Below are the band gap, maximum zone-centre phonon frequency without LO shift, minimum optical phonon frequency and lattice parameter c of 6 crystals of space group P6_3mc. None of these values is measured: each was calculated with PBE+D3, using CP2K 2026.2.

```json
[
  {"crystal": "SiSnC2", "band gap (eV)": 1.813, "max. phonon at Γ, no LO shift (cm⁻¹)": 878, "min. optical phonon at Γ (cm⁻¹)": 85, "c (Å)": 11.00},
  {"crystal": "SiPbC2", "band gap (eV)": 0.951, "max. phonon at Γ, no LO shift (cm⁻¹)": 878, "min. optical phonon at Γ (cm⁻¹)": 57, "c (Å)": 11.35},
  {"crystal": "GaInS2", "band gap (eV)": 0.814, "max. phonon at Γ, no LO shift (cm⁻¹)": 318, "min. optical phonon at Γ (cm⁻¹)": -58, "c (Å)": 15.91},
  {"crystal": "SnSeS", "band gap (eV)": 0.597, "max. phonon at Γ, no LO shift (cm⁻¹)": 313, "min. optical phonon at Γ (cm⁻¹)": 23, "c (Å)": 12.10},
  {"crystal": "GaInSe2", "band gap (eV)": 0.236, "max. phonon at Γ, no LO shift (cm⁻¹)": 278, "min. optical phonon at Γ (cm⁻¹)": -61, "c (Å)": 16.50},
  {"crystal": "HgTe", "band gap (eV)": 0.000, "max. phonon at Γ, no LO shift (cm⁻¹)": 136, "min. optical phonon at Γ (cm⁻¹)": 13, "c (Å)": 15.26}
]
```

On the whole, the maximum zone-centre phonon frequency without LO shift is higher where the band gap is larger. Any negative entries in the phonon table should be read as imaginary frequencies. Where one appears, the structure is not stable in the form given.